Below you will find 12 crystals that contain oxygen. Their densities were computed with PBE in VASP 6.6.1. The mean atomic mass in the table is not a calculated result. It follows directly from the formula.

| crystal | structure | density (g/cm³) | mean atomic mass (u) |
|---|---|---|---|
| Y2SiO | P-4m2 | 4.4 | 55 |
| Pb3O2 | R-3m | 10.5 | 131 |
| TaOF | P4/nmm | 12.0 | 72 |
| RbP2O5 | P6mm | 3.2 | 28 |
| BO | P2_13 | 1.9 | 13 |
| GeSb3O2 | P4mm | 6.3 | 78 |
| Sc2SO | P4/mmm | 3.9 | 34 |
| CrO2 | CdI2 type | 3.8 | 28 |
| SrAlO4 | P4mm | 2.1 | 30 |
| SnPb3O4 | I4mm | 7.7 | 101 |
| Ca2O | P-4m2 | 1.9 | 32 |
| SrAlO4 | P2/c | 3.4 | 30 |

On the whole, a higher mean atomic mass goes with a higher density in this table. Expect some exceptions. Not every pair follows this. For Ca2O the mean atomic mass is 32 u and the density is 1.9 g/cm³. For CrO2 they are 28 u and 3.8 g/cm³. So the higher mean atomic mass here comes with the lower density. Density is mean atomic mass over volume per atom, so heavier atoms can be outweighed by a larger volume. That is what happens for Ca2O: its volume per atom is 27.49 Å³, against 12.18 Å³ for CrO2, and this makes it the less dense crystal.